For 15 crystals of space group R-3 that contain silver, the table reports the formation energy, band gap and mean nearest-neighbour distance. All entries come from PBEsol calculations that we run in VASP 6.6.1. Measured band gaps are usually larger than those that PBEsol gives.

| crystal | formation energy (eV/atom) | band gap (eV) | mean nearest-neighbour distance (Å) |
|---|---|---|---|
| Ag6Au | -0.026 | 0.000 | 2.86 |
| Ag2WSnO6 | -1.352 | 1.685 | 2.02 |
| AgSbO3 | -1.065 | 0.000 | 2.08 |
| TaNbAg2O6 | -1.988 | 1.367 | 2.06 |
| AgSbS2 | -0.179 | 0.328 | 2.49 |
| AgNbO3 | -1.942 | 2.198 | 2.00 |
| MgAg2C2O6 | -1.362 | 1.310 | 1.56 |
| HfAg2MoO6 | -1.861 | 0.875 | 2.02 |
| Al6Ag | -0.008 | 0.000 | 2.82 |
| VAgO3 | -1.704 | 1.301 | 1.87 |
| LiTa2AgO6 | -2.400 | 1.852 | 2.02 |
| AgBiO3 | -0.640 | 0.000 | 2.17 |
| ZrAg2WO6 | -1.915 | 1.331 | 2.03 |
| InAg6AuS4 | 0.036 | 0.529 | 2.55 |
| NbAg2OsO6 | -1.288 | 0.000 | 2.03 |

For the 11 entries that contain oxygen, the average band gap comes to 1.084 eV, while the remaining entries average 0.214 eV. A higher formation energy mostly goes with a smaller band gap in this set.

One exception is InAg6AuS4: its formation energy is higher than that of AgSbO3 (0.036 eV/atom against -1.065 eV/atom), yet its band gap is larger (0.529 eV against 0.000 eV). Another exception involves HfAg2MoO6 and Ag2WSnO6. Here Ag2WSnO6 shows the higher formation energy, -1.352 eV/atom against -1.861 eV/atom, and nevertheless a larger band gap, 1.685 eV against 0.875 eV for HfAg2MoO6.